The table below lists the minimum direct gap and lattice parameter a of 12 crystals of space group P3m1, all calculated with rVV10 in the unnamed plane-wave code.

```
crystal     minimum direct gap (eV)  a (Å)
W2TeS3                        0.876   3.30
SiGe                          0.523   3.98
Hf3TiSe3S5                    0.281   3.67
Hf2SeS3                       1.344   3.70
Al3B5P2N6                     0.285   2.97
GeBiSb3Te7                    0.203   4.40
GaGe2BiSe5                    0.411   4.03
InGe2SbS5                     0.769   3.91
Mo2TeS3                       0.748   3.31
HfZnGe2O5                     0.242   3.25
HgPbSe2                       0.450   4.44
PtSO                          1.145   3.41
```

In this table, knowing the lattice parameter a of a crystal said little about its minimum direct gap.